I calculated the elastic constant C12, elastic constant C33 and Debye temperature of 8 crystals that contain germanium with MACE-MPA-0 in MACE, and the table below lists the results. The column with mean atomic mass is taken from the formula, not from any calculation.

```
crystal            C12 (GPa)  mean atomic mass (u)  C33 (GPa)  elastic Debye temperature (K)
CdGeP2 (I-42d)            63                    62         70                            269
Al2Pt9Ge (P4/mmm)        192                   157        291                            279
SiGe9 (R3m)               46                    68        148                            345
TiTaGe (P-62m)           140                   100        274                            403
Fe6Ge2B (P-62m)          114                    55        221                            431
MgTiGeSnO6 (R3)          104                    36        158                            464
MgCdGeSnO6 (R3)          126                    42        253                            540
NbGeO4 (R-3m)            140                    38        243                            544
```

I see the elastic constant C12 and the elastic constant C33 rising together in most cases: a crystal with a higher elastic constant C12 usually has a higher elastic constant C33. An exception I find is CdGeP2, whose elastic constant C12 (63 GPa) is higher than that of SiGe9 (46 GPa) while its elastic constant C33 (70 GPa) is lower than that of SiGe9 (148 GPa). In this set the elastic constant C33 is lowest for CdGeP2 (70 GPa) and highest for Al2Pt9Ge (291 GPa).